Crystals that contain carbon and their calculated mean nearest-neighbour distance, density and formation energy

For 18 crystals that contain carbon, the table gives the mean nearest-neighbour distance, density and formation energy as obtained from r2SCAN calculations carried out with VASP 6.6.1. The column with the mean atomic mass is taken from the formula of each crystal rather than computed.

```
crystal       structure  mean atomic mass (u)  mean nearest-neighbour distance (Å)  density (g/cm³)  formation energy (eV/atom)
Si3Sn4C9           P3m1                    42                                 1.90             5.24                      0.9344
SiC                  C2                    20                                 1.79             3.11                      0.4577
Si4Ge3SnPbC3         Cm                    58                                 2.08             5.52                      0.4562
Nb3GeSnC3          Pmm2                    63                                 2.15             6.25                      0.3278
Mn3C               Pnma                    44                                 1.96             8.21                      0.2203
W4MoC5               Cm                    89                                 2.20            14.17                     -0.2151
NbW4MoC6             Cm                    83                                 2.19            12.98                     -0.2191
TiTa2MoC2          P3m1                    88                                 2.16            11.06                     -0.6057
Ti3TaC2        P6_3/mmc                    58                                 2.26             7.42                     -0.7047
HfNbAlC           P-3m1                    78                                 2.38             8.31                     -0.7145
MgCN2             I-42d                    16                                 1.43             1.95                     -0.7286
TiMoCN             P4mm                    42                                 2.12             7.02                     -0.8212
TaNbCN             R-3m                    75                                 2.19            11.26                     -0.9608
Hf3AlC2        P6_3/mmc                    98                                 2.38            10.69                     -0.9622
ZrHf2C3           P-3m1                    81                                 2.33            10.59                     -1.1420
HfC           rock salt                    95                                 2.32            12.72                     -1.1802
Zr2NbCN2           Imm2                    53                                 2.25             7.33                     -1.5006
Hf3TiCN3           P4mm                    80                                 2.18            11.68                     -1.7969
```

- Crystals with a higher mean atomic mass tend to have a higher density as well, although the trend is not without exceptions.
- An exception is found in Nb3GeSnC3 and Mn3C, where the crystal with the higher mean atomic mass, Nb3GeSnC3 (63 u against 44 u), has the lower density, 6.25 g/cm³ against 8.21 g/cm³.
- Although the atoms of Nb3GeSnC3 are heavier, it is the less dense of the two, because they take up more room: the volume per atom is 16.80 Å³ for Nb3GeSnC3 against 8.94 Å³ for Mn3C. Since density is the mean atomic mass divided by the volume per atom, the larger volume more than offsets the heavier atoms.
- Another case of this kind is Hf3AlC2 compared with NbW4MoC6. Although the mean atomic mass of Hf3AlC2 (98 u) is higher than that of NbW4MoC6 (83 u), the density of Hf3AlC2 (10.69 g/cm³) is lower than that of NbW4MoC6 (12.98 g/cm³).
- Why is Hf3AlC2 less dense than NbW4MoC6 when its atoms are heavier? The volume per atom of Hf3AlC2 is 15.19 Å³, against 10.62 Å³ for NbW4MoC6. Because density equals the mean atomic mass divided by the volume per atom, the extra room taken by each atom of Hf3AlC2 accounts for its lower density.
- Taking the 3 crystals that contain silicon as one group and the rest as another, the mean density comes to 4.62 g/cm³ and 9.44 g/cm³.

We should keep in mind that such calculations do not show whether every one of these crystals can be made. Some are known only on paper.